Here we look at 7 crystals of space group P3m1. For each one, the table gives the Poisson's ratio, effective hole mass, elastic constant C13 and elastic constant C11, calculated with GFN1-xTB using tblite.

| crystal | Poisson's ratio | hole mass (mₑ) | C13 (GPa) | C11 (GPa) |
|---|---|---|---|---|
| B2PN | 0.1842 | 0.366 | 80.12 | 435.2 |
| B3P2N | 0.2288 | 0.368 | 88.45 | 392.5 |
| GeC | 0.2232 | 0.503 | 67.66 | 317.6 |
| Ge5PbC6 | 0.2397 | 0.894 | 69.09 | 289.0 |
| W2SeS3 | 0.2416 | 0.714 | 13.95 | 200.2 |
| W2Mo2TeS7 | 0.2610 | 0.732 | 16.37 | 189.9 |
| W2Mo2SeS7 | 0.2766 | 0.796 | 12.93 | 175.6 |

Of all the crystals in the table, Ge5PbC6 has the largest effective hole mass, 0.894 mₑ, and B2PN has the smallest, 0.366 mₑ. As a general tendency, the effective hole mass is smaller where the elastic constant C11 is higher. Here is one case that does not fit: the elastic constant C11 is 289.0 GPa for Ge5PbC6 and 189.9 GPa for W2Mo2TeS7, while the effective hole mass is 0.894 mₑ for Ge5PbC6 and 0.732 mₑ for W2Mo2TeS7, so Ge5PbC6 has the larger effective hole mass of the two. Averaged over the 3 crystals that contain sulfur, the effective hole mass is 0.747 mₑ. Over all the others, it is 0.533 mₑ.